### Values of formation energy, mean nearest-neighbour distance and density calculated for crystals that contain copper

The formation energy, mean nearest-neighbour distance and density reported here for 8 crystals that contain copper are calculated values. They were obtained with VASP 6.6.1, using r2SCAN. The mean atomic mass depends only on the chemical formula and is therefore not a result of the calculations.

| crystal | formation energy (eV/atom) | mean nearest-neighbour distance (Å) | density (g/cm³) | mean atomic mass (u) |
|---|---|---|---|---|
| CoCu2S4 (Imma) | -0.3170 | 2.2558 | 4.75 | 44.9 |
| VCuBr2F (P2/m) | -1.2948 | 2.3332 | 4.76 | 58.7 |
| MgCuPI (Pmm2) | -0.3744 | 2.4493 | 3.96 | 61.4 |
| NiCu9Pt2 (Cmmm) | -0.0913 | 2.5244 | 11.66 | 85.1 |
| Al3Cu12Sn (P-6m2) | -0.1245 | 2.5604 | 7.93 | 60.1 |
| Cu3Te2 (P4mm) | -0.0552 | 2.6213 | 7.55 | 89.2 |
| InCuAu (half-Heusler) | -0.0384 | 2.6915 | 10.38 | 125.1 |
| CuPbTe2 (P4/mmm) | 0.0087 | 2.9775 | 7.76 | 131.5 |

Where the mean nearest-neighbour distance is larger, the formation energy is mostly higher too. Counter to this tendency, the formation energy of VCuBr2F (-1.2948 eV/atom) is lower than that of CoCu2S4 (-0.3170 eV/atom), even though the mean nearest-neighbour distance of VCuBr2F is larger (2.3332 Å vs 2.2558 Å). Of the crystals listed, CuPbTe2 has the highest formation energy (0.0087 eV/atom) and VCuBr2F the lowest formation energy (-1.2948 eV/atom).